Here we list transverse speed of sound, density and longitudinal speed of sound for 10 crystals that contain carbon. The calculations used PET-OMAD-S and were run in UPET.

| crystal | structure | transverse speed of sound (km/s) | density (g/cm³) | longitudinal speed of sound (km/s) |
|---|---|---|---|---|
| Ta2GeC | Immm | 2.46 | 12.7 | 4.7 |
| HfTaMoC3 | Imm2 | 3.27 | 12.3 | 6.1 |
| Hf3VC2N2 | R3m | 3.68 | 12.0 | 6.2 |
| HfTiWC3 | P3m1 | 3.91 | 11.5 | 6.7 |
| HfNbC2 | I4_1/amd | 3.83 | 10.6 | 6.6 |
| ZrHfCN | P4/mmm | 3.97 | 10.2 | 6.6 |
| TaNbSi2C4 | P3m1 | 3.34 | 6.4 | 6.8 |
| NbSiC2 | P3m1 | 3.72 | 4.9 | 7.6 |
| Si3SnC4 | R3m | 5.52 | 4.5 | 9.1 |
| Si7SnC8 | P3m1 | 6.28 | 3.9 | 10.2 |

In most cases, the density is lower where the longitudinal speed of sound is higher. This is a tendency, not a rule. One exception is HfTiWC3. It has a higher longitudinal speed of sound than ZrHfCN (6.7 km/s against 6.6 km/s), but its density is higher (11.5 g/cm³ against 10.2 g/cm³). The density is highest for Ta2GeC and lowest for Si7SnC8. The values are 12.7 g/cm³ and 3.9 g/cm³. Mean density: 4.9 g/cm³ for the 4 crystals that contain silicon, 11.6 g/cm³ for the others. HfTiWC3 and TaNbSi2C4 are close in longitudinal speed of sound, with 6.7 km/s and 6.8 km/s. Still, their values of density are far apart, 11.5 g/cm³ and 6.4 g/cm³.